## Crystals of space group P2: band gaps

For 11 crystals of space group P2, band gaps were calculated with HSE06@PBE in GPAW, and the table gives the results. The structures used here had been relaxed with PBE. The mean atomic masses are fixed by the formulas and were not calculated.

| crystal | mean atomic mass (u) | band gap (eV) |
|---|---|---|
| HfSiGeSnO8 | 43.8 | 4.053 |
| Te5Se | 119.5 | 0.698 |
| CdW2SnO8 | 60.6 | 2.588 |
| ZrHfGe2Se8 | 87.2 | 1.399 |
| MgZnTe2O8 | 39.4 | 2.776 |
| SiGePbS6 | 55.6 | 1.004 |
| ZrHfGe2O8 | 45.2 | 5.151 |
| HfSi3O8 | 32.6 | 6.706 |
| Y2TaSbO8 | 50.7 | 5.110 |
| ZrHfGe2S8 | 56.0 | 2.119 |
| HgCdTe2 | 142.1 | 0.459 |

A larger band gap tends to go with a lower mean atomic mass, with some exceptions. CdW2SnO8 and SiGePbS6 go against this tendency. The band gap of CdW2SnO8 is 2.588 eV and that of SiGePbS6 is 1.004 eV, but the mean atomic mass of CdW2SnO8, 60.6 u, is higher than that of SiGePbS6, 55.6 u.